The table lists the density and band gap of 6 crystals of space group C2/m that contain tin, calculated with r2SCAN+D3(BJ)-ATM in the unnamed code.

```
crystal      density (g/cm³)  band gap (eV)
Cu3Au4PdSn4            11.94           0.00
Sn3Se4S2                5.32           1.21
CdSn2O3                 6.29           1.45
Sn2O3                   5.95           1.60
Sr4TiSnO8               5.43           3.68
BaSnP2O8                4.40           4.86
```

Cu3Au4PdSn4 has the highest density in the table, 11.94 g/cm³, and BaSnP2O8 the lowest, 4.40 g/cm³. A higher density tends to go with a smaller band gap. Sn2O3 breaks the pattern relative to Sn3Se4S2. Its density is higher (5.95 g/cm³ against 5.32 g/cm³), and still its band gap is larger (1.60 eV against 1.21 eV).

We cannot tell from such calculations whether each of these crystals can be made, and some exist only on paper.